**Crystals that contain niobium: formation energy and elastic constant C44**

Calculated with PET-OMat-S in UPET 0.3.1: formation energy and elastic constant C44 of 14 crystals that contain niobium.

```
crystal,structure,formation energy (eV/atom),C44 (GPa)
Nb2Co3Ru,P6_3/mmc,-0.16,70
NbGa2Ru,I-4m2,-0.19,28
NbCrW2As2,P4mm,-0.03,82
Ta2Nb3N5,R-3m,-0.92,149
HfNbGe2,R-3m,-0.36,91
TiNb3N4,R-3m,-1.13,155
NbAl12,Im-3,-0.09,34
TiTaNbCo9,P4mm,-0.22,155
Nb2Cu3,P4/nmm,0.07,78
Nb3AlCu2,P4/mmm,-0.05,93
Nb3CrN4,R-3m,-0.79,143
NbCrN2,R-3m,-0.69,135
Ti3Nb3SiGe2,P-62m,-0.63,101
ZrTi2Nb2N5,R3m,-1.43,166
```

Crystals with a higher elastic constant C44 mostly have a lower formation energy. NbCrW2As2 and NbGa2Ru go against this. NbCrW2As2 has the higher elastic constant C44 (82 GPa against 28 GPa), yet its formation energy is higher: -0.03 eV/atom against -0.19 eV/atom. Likewise, TiTaNbCo9 does not follow the rule when set against NbCrN2. Its elastic constant C44 is higher (155 GPa against 135 GPa), but its formation energy is higher (-0.22 eV/atom against -0.69 eV/atom). The formation energy ranges from -1.43 eV/atom for ZrTi2Nb2N5 to 0.07 eV/atom for Nb2Cu3. Of the crystals listed, 5 contain nitrogen. For them the formation energy averages -0.99 eV/atom. The remaining crystals average -0.18 eV/atom.